**Crystals that contain carbon: formation energy, maximum zone-centre phonon frequency without LO shift, longitudinal speed of sound and product of resistivity and mean free path**

Using the unnamed code with r2SCAN, the formation energy, maximum zone-centre phonon frequency without LO shift, longitudinal speed of sound and product of resistivity and mean free path of 9 crystals that contain carbon were calculated, and they are listed in the following table.

| crystal | formation energy (eV/atom) | max. phonon at Γ, no LO shift (cm⁻¹) | longitudinal speed of sound (km/s) | resistivity × mean free path (×10⁻¹⁶ Ω m²) |
|---|---|---|---|---|
| Mo2AlC (P-6m2) | -0.112 | 645.72 | 7.3 | 11.45 |
| YAg2B2C (I4/mmm) | -0.135 | 1451.02 | 5.5 | 15.13 |
| VWC2 (P-3m1) | -0.145 | 691.33 | 7.6 | 8.04 |
| ZrAlC2 (R-3m) | -0.178 | 647.13 | 7.8 | 7.92 |
| Ta3MoC2 (P3m1) | -0.586 | 657.76 | 5.9 | 17.64 |
| HfTa2C3 (P-3m1) | -0.906 | 656.28 | 6.6 | 10.94 |
| TiTaCN (P4/mmm) | -1.222 | 614.91 | 7.6 | 7.09 |
| Ti2NbC2N (I4mm) | -1.229 | 655.91 | 9.7 | 9.25 |
| Ti2CO (R-3m) | -1.993 | 687.89 | 9.2 | 8.87 |

The product of resistivity and mean free path and the longitudinal speed of sound tend to move in opposite directions: a larger product of resistivity and mean free path usually goes with a lower longitudinal speed of sound. The tendency does not hold for Ti2NbC2N and TiTaCN. Although the product of resistivity and mean free path of Ti2NbC2N is larger (9.25 ×10⁻¹⁶ Ω m² against 7.09 ×10⁻¹⁶ Ω m²), its longitudinal speed of sound is higher (9.7 km/s against 7.6 km/s). The 3 crystals that contain titanium have a mean longitudinal speed of sound of 8.8 km/s, while the others have one of 6.8 km/s. The highest longitudinal speed of sound belongs to Ti2NbC2N, at 9.7 km/s, while YAg2B2C has the lowest, at 5.5 km/s. Whether all of these crystals can be made is not shown by the calculations, and some exist only on paper.